# Calculated density and volume per atom of crystals of space group C2/m

Below you will find 13 crystals of space group C2/m, each with its density and volume per atom. These numbers were calculated, not measured: the method is PBEsol, and the program is VASP.

| crystal | density (g/cm³) | volume per atom (Å³) |
|---|---|---|
| NaLi3C2O6 | 2.191 | 10.35 |
| TiTa3C4 | 12.361 | 10.73 |
| Co2CuRu | 10.289 | 11.40 |
| HfNb3O8 | 6.827 | 11.86 |
| NbVO5 | 4.136 | 12.84 |
| Y6AlInN8 | 6.130 | 13.33 |
| LuNbO4 | 6.257 | 14.68 |
| SrZrFe4Ge4 | 7.206 | 15.96 |
| Nb3W4 | 14.738 | 16.32 |
| Fe3Te4 | 8.336 | 19.29 |
| Zn3Sb2S2Cl8 | 3.756 | 23.21 |
| Pb7Te2S5 | 7.968 | 27.77 |
| BaYbMg4Bi4 | 6.604 | 31.27 |

- Knowing the density of a crystal here does not tell you much about its volume per atom.
- Here is the formula we use. Take the mean atomic mass in u, divide it by the volume per atom in Å³, and multiply by 1.6605 to get g/cm³.
- The density runs from 2.191 g/cm³ for NaLi3C2O6 up to 14.738 g/cm³ for Nb3W4.